## Computed density of states near the Fermi level and degree of spin polarisation near the Fermi level for crystals that contain manganese

Calculations with LDA (VWN) in FLEUR were carried out for 13 crystals that contain manganese. The resulting density of states near the Fermi level and degree of spin polarisation near the Fermi level are summarized in the table. The crystal structures had previously been relaxed with PBEsol. The column of mean atomic masses is given by the formula of each crystal rather than by the calculations.

\begin{tabular}{lrrrr}
\hline
crystal & structure & DOS within 0.2 eV of the Fermi level (states/eV per atom) & degree of spin polarisation (\%) & mean atomic mass (u) \\
\hline
MnS & NiAs type & 0.61 & 22.5 & 43.50 \\
Mn2GeB & Pmn2\_1 & 0.82 & 8.2 & 48.33 \\
Mn6GaSnC2 & P4/mmm & 0.80 & 39.9 & 54.21 \\
MnFe3Ni4 & P2/m & 1.04 & 21.6 & 57.16 \\
MnCo2Ni5 & Cmmm & 1.30 & 29.6 & 58.28 \\
Mn3Ge & Pm-3n & 1.57 & 34.0 & 59.36 \\
MnMoSeS & P3m1 & 0.76 & 12.1 & 65.48 \\
MnGa4 & Im-3m & 0.51 & 35.6 & 66.77 \\
Mn3Fe3Sn2 & P4mm & 0.77 & 20.9 & 71.22 \\
MnNi2Sb & Heusler & 0.56 & 8.9 & 73.52 \\
MnNi2Pt3Ru2 & Cmmm & 1.52 & 0.1 & 119.96 \\
MnPt & P4/mmm & 0.77 & 4.7 & 125.01 \\
Mn2Au3Ir3 & P-4m2 & 0.87 & 44.0 & 159.68 \\
\hline
\end{tabular}

Within this set, the degree of spin polarisation near the Fermi level cannot be inferred from the density of states near the Fermi level, as no clear trend connects the two. The density of states near the Fermi level is highest for Mn3Ge (1.57 states/eV per atom) and lowest for MnGa4 (0.51 states/eV per atom).